The table lists change in volume per atom and distance to the site's neighbours for 9 beryllium-doped crystals. All values were obtained from r2SCAN calculations in the unnamed code.

```
crystal    crystal structure                      defect  change in volume (%)  mean distance to neighbours (Å)
Si3N4                 P6_3/m  Be-doped, cell of 42 atoms                -0.042                            1.738
LiZrAlPd               F-43m  Be-doped, cell of 32 atoms                -0.326                            2.686
SnS                     Pnma  Be-doped, cell of 32 atoms                -0.442                            2.038
GaAs                    Pa-3  Be-doped, cell of 64 atoms                -1.107                            2.325
Ge                   diamond  Be-doped, cell of 32 atoms                -1.547                            2.260
Bi2SeO2               I4/mmm  Be-doped, cell of 25 atoms                -1.848                            1.755
Mg2CdSeS2             Cmc2_1  Be-doped, cell of 36 atoms                -2.342                            2.209
IrO2                P4_2/mnm  Be-doped, cell of 24 atoms                -3.311                            1.890
Cu2ZnSnS4                I-4  Be-doped, cell of 32 atoms                -3.494                            2.145
```

Across the set, distance to the site's neighbours spans 1.738 Å (Be-doped Si3N4) to 2.686 Å (Be-doped LiZrAlPd). We see no systematic dependence of change in volume per atom on distance to the site's neighbours here. The distance to the site's neighbours barely separates Be-doped Si3N4 (1.738 Å) from Be-doped Bi2SeO2 (1.755 Å), whereas the change in volume per atom does (-0.042 % versus -1.848 %).